I calculated the minimum direct gaps of 11 crystals of space group Cm with HSE06, using VASP, and collected the results in the table below. I took the crystal structures as relaxed with PBEsol and did not relax them again. Unlike the other columns, the mean atomic mass needs no calculation beyond the formula. Some of the crystals in this data set exist only on paper, and calculations like these do not show which of them can be made.

| crystal | minimum direct gap (eV) | mean atomic mass (u) |
|---|---|---|
| Y2HfSiO7 | 6.460 | 45 |
| Zr3HfO8 | 6.449 | 48 |
| Sc2TiSiO7 | 5.958 | 25 |
| ScGa3O6 | 4.573 | 35 |
| Mg2MoSiO7 | 4.107 | 26 |
| ZrTiPb2O6 | 3.897 | 65 |
| Cd2MoSiO7 | 3.871 | 42 |
| Na2HgSiTeSe3 | 1.850 | 80 |
| Pb4Te2SeS | 1.403 | 149 |
| ZrTa2PbSe8 | 1.074 | 108 |
| Ge3SnTe4 | 0.512 | 106 |

As a rule, the mean atomic mass is lower where the minimum direct gap is larger, though not in every case. Y2HfSiO7 has a larger minimum direct gap than Mg2MoSiO7 (6.460 eV against 4.107 eV), yet its mean atomic mass is higher (45 u against 26 u).

Of the crystals in the table, 7 contain oxygen. Their mean minimum direct gap is 5.045 eV, while the others average 1.210 eV. I find the largest minimum direct gap for Y2HfSiO7 (6.460 eV) and the smallest minimum direct gap for Ge3SnTe4 (0.512 eV).